Surface energy, ionisation energy and electron affinity of films with (0001) faces that contain nitrogen

This table holds calculated surface energy, ionisation energy and electron affinity for 7 films with (0001) faces that contain nitrogen. The method is PBEsol, and the program is VASP 6.6.1.

| crystal | crystal structure | film | surface energy (J/m²) | ionisation energy (eV) | electron affinity (eV) |
|---|---|---|---|---|---|
| Ge3N4(0001) | P6_3/m | 4.6 Å | 2.2 | 6.139 | 5.758 |
| Si3N4(0001) | P6_3/m | 7.3 Å | 2.9 | 5.818 | 3.917 |
| Sn3N4(0001) | P6_3/m | 8.6 Å | 1.7 | 5.791 | 5.743 |
| Ga3NO3(0001) | P6_3/m | 7.8 Å | 1.2 | 5.363 | 4.651 |
| Sr3GaN3(0001) | P6_3/m | 8.1 Å | 0.6 | 3.505 | 2.812 |
| Sr3AlN3(0001) | P6_3/m | 13.3 Å | 0.6 | 3.432 | 2.872 |
| Ba3GaN3(0001) | P6_3/m | 8.5 Å | 0.4 | 2.958 | 2.364 |

The electron affinity ranges from 2.364 eV for Ba3GaN3(0001) up to 5.758 eV for Ge3N4(0001). Crystals with a higher ionisation energy mostly have a larger electron affinity too. Si3N4(0001) and Sn3N4(0001) go against this. Si3N4(0001) has the higher ionisation energy, 5.818 eV to 5.791 eV, while its electron affinity of 3.917 eV is smaller than the 5.743 eV of Sn3N4(0001). Si3N4(0001) and Sn3N4(0001) have nearly the same ionisation energy, 5.818 eV and 5.791 eV, but clearly different electron affinities: 3.917 eV against 5.743 eV. Of the crystals here, 3 contain gallium. The electron affinity averages 3.276 eV among them and 4.572 eV among the rest.